Films that contain palladium: maximum atomic spin moment and surface energy

Below are 9 films that contain palladium with their maximum atomic spin moment and surface energy. The values come from PBE calculations in the unnamed code.

\begin{tabular}{lrrrr}
\hline
crystal & crystal structure & film & max. spin moment of an atom (μB) & surface energy (J/m²) \\
\hline
GdPdRuSi2(100) & I-4m2 & 8.2 Å & 6.95 & 1.74 \\
GdPd2P2(100) & I4/mmm & 8.2 Å & 6.92 & 1.13 \\
MnCo2Pd(110) & P4mm & 3.9 Å & 3.74 & 1.89 \\
FeCoPd2(110) & Pmmm & 6.6 Å & 3.15 & 1.58 \\
Fe2PdPt(110) & Pmmm & 8.8 Å & 3.09 & 1.71 \\
CoNi2Pd(010) & C2/m & 6.5 Å & 2.04 & 1.95 \\
NiPd5(10-10) & P-3m1 & 7.2 Å & 0.96 & 1.55 \\
Ni2PdPt(110) & Pmmm & 6.5 Å & 0.95 & 1.62 \\
NiPd(10-11) & R-3m & 4.6 Å & 0.88 & 1.58 \\
\hline
\end{tabular}

At 1.95 J/m², the surface energy of CoNi2Pd(010) is the highest in the table. That of GdPd2P2(100), 1.13 J/m², is the lowest. In this table the maximum atomic spin moment and the surface energy show no clear relation.